# Calculated mean nearest-neighbour distance and surface energy of films with (001) faces

This entry covers 17 films with (001) faces. Their mean nearest-neighbour distance and surface energy were calculated with EAM, using LAMMPS.

```
crystal      crystal structure    film  mean nearest-neighbour distance (Å)  surface energy (J/m²)
WMo(001)                P2_1/m  10.3 Å                               2.6782                  3.119
Co(001)                    fcc   5.3 Å                               2.4747                  2.751
FeMo2(001)                Fmmm   6.4 Å                               2.5565                  2.413
TaW2Mo(001)               C2/c   6.8 Å                               2.7290                  2.329
NiCu(001)               P4/nmm  21.1 Å                               2.5181                  2.238
Pt(001)                    fcc  11.9 Å                               2.7268                  2.177
TaMo2(001)                Cmcm  11.2 Å                               2.7360                  2.176
Zr2Ag(001)              I4/mmm   6.0 Å                               2.9091                  1.953
Pd2Pt(001)              I4/mmm   5.9 Å                               2.7329                  1.388
Pd(001)                    fcc   9.7 Å                               2.7022                  1.364
NiAu(001)                 C2/m  17.1 Å                               2.5854                  1.327
AgAu4(001)                Immm   7.4 Å                               2.7441                  1.228
Al2Cu(001)                Immm  12.4 Å                               2.6097                  1.115
AlAg(001)             I4_1/amd   8.4 Å                               2.8077                  0.994
Al5Ag(001)                P2/m  20.8 Å                               2.8378                  0.980
Au(001)                    bcc   8.3 Å                               2.7979                  0.708
Pb(001)                    fcc   7.4 Å                               3.2732                  0.586
```

Where the mean nearest-neighbour distance is larger, the surface energy is mostly lower. Compare TaMo2(001) with Al2Cu(001). The mean nearest-neighbour distance of TaMo2(001) is larger, at 2.7360 Å versus 2.6097 Å. Its surface energy, at 2.176 J/m² versus 1.115 J/m², is higher all the same. Split the table into the 4 crystals that contain molybdenum and the rest. The mean surface energy is 2.509 J/m² for the first group and 1.447 J/m² for the second.